The unnamed code was used with r2SCAN to calculate the surface energy and band gap of 8 films with (110) faces that contain oxygen. The table gives the results.

```
crystal         crystal structure    film  surface energy (J/m²)  band gap (eV)
IrO2(110)                    Pa-3   6.9 Å                  2.254           0.00
AlWO4(110)                   C2/m   4.8 Å                  1.484           1.30
NiWO4(110)                   P2/c   7.1 Å                  0.953           1.61
Sr2HfSiO6(110)              Fm-3m   8.2 Å                  2.598           1.62
SnPbO3(110)                  Cmcm   9.3 Å                  0.901           2.10
Sr2SnO4(110)                 Cmce  10.4 Å                  1.345           2.73
Ti3Pb2O8(110)                C2/m  10.6 Å                  0.604           2.75
TiO2(110)                    C2/m   7.2 Å                  0.734           3.26
```

Where the surface energy is higher, the band gap is mostly smaller. Sr2HfSiO6(110) and AlWO4(110) break the tendency. With 2.598 J/m², the surface energy of Sr2HfSiO6(110) is higher than the 1.484 J/m² of AlWO4(110). Its band gap, 1.62 eV, is larger than the 1.30 eV of AlWO4(110). For Sr2HfSiO6(110), the surface energy is 2.598 J/m². No other crystal here reaches that. At the other end stands Ti3Pb2O8(110), with 0.604 J/m².